My calculations with PET-MAD-S 1.6+D3(BJ) in UPET gave the formation energy, density and volume per atom of the 8 crystals that contain niobium shown in the table.

<table>
<tr><th>crystal</th><th>formation energy (eV/atom)</th><th>density (g/cm³)</th><th>volume per atom (Å³)</th></tr>
<tr><td>Ta3NbP4 (C2)</td><td>-1.0818</td><td>10.17</td><td>15.499</td></tr>
<tr><td>NbAs (I4_1md)</td><td>-0.8333</td><td>8.08</td><td>17.253</td></tr>
<tr><td>MgNb2S4 (Pnnm)</td><td>-1.5556</td><td>4.51</td><td>17.787</td></tr>
<tr><td>TaNbSb2 (Imm2)</td><td>-0.1034</td><td>10.24</td><td>20.980</td></tr>
<tr><td>NbS2Cl2 (C2/m)</td><td>-1.3211</td><td>3.52</td><td>21.476</td></tr>
<tr><td>NbCl4 (C2/m)</td><td>-1.5964</td><td>3.18</td><td>24.495</td></tr>
<tr><td>Li3NbS4 (P-43m)</td><td>-1.3301</td><td>1.88</td><td>26.739</td></tr>
<tr><td>Li2NbAgS4 (P-42m)</td><td>-1.0872</td><td>2.66</td><td>26.797</td></tr>
</table>

Crystals with a higher density mostly have a higher formation energy as well, though this is a tendency and not a strict rule. I noticed at least one case that does not fit. With 4.51 g/cm³, the density of MgNb2S4 is higher than the 2.66 g/cm³ of Li2NbAgS4, but the formation energy of MgNb2S4 is lower, at -1.5556 eV/atom against -1.0872 eV/atom. A similar density does not mean a similar formation energy here. Ta3NbP4 and TaNbSb2 have densities of 10.17 g/cm³ and 10.24 g/cm³, but formation energies of -1.0818 eV/atom and -0.1034 eV/atom.